Below are 6 films with (001) faces that contain nitrogen with their ionisation energy and minimum direct gap. The values come from calculations with HSE06@PBE, run in GPAW. The structures were not relaxed with the method used here. They were relaxed with PBE first.

| crystal | crystal structure | film | ionisation energy (eV) | minimum direct gap (eV) |
|---|---|---|---|---|
| SiGeN2O(001) | P2_1 | 9.7 Å | 7.42 | 4.227 |
| TaNO(001) | P2_1/c | 10.3 Å | 7.67 | 3.170 |
| LuN(001) | rock salt | 4.7 Å | 3.81 | 1.710 |
| YN(001) | rock salt | 12.3 Å | 3.95 | 1.346 |
| HfNF(001) | P-1 | 15.9 Å | 6.12 | 3.326 |
| BaSiN2(001) | Cmce | 11.5 Å | 3.97 | 3.046 |

The ionisation energy and the minimum direct gap tend to go together. A higher ionisation energy usually comes with a larger minimum direct gap. This does not hold for TaNO(001) and SiGeN2O(001). TaNO(001) has the higher ionisation energy of the two, 7.67 eV against 7.42 eV. Its minimum direct gap of 3.170 eV is smaller than the 4.227 eV of SiGeN2O(001). For ionisation energy, YN(001) and BaSiN2(001) are close, at 3.95 eV and 3.97 eV. For minimum direct gap they are far apart, at 1.346 eV and 3.046 eV.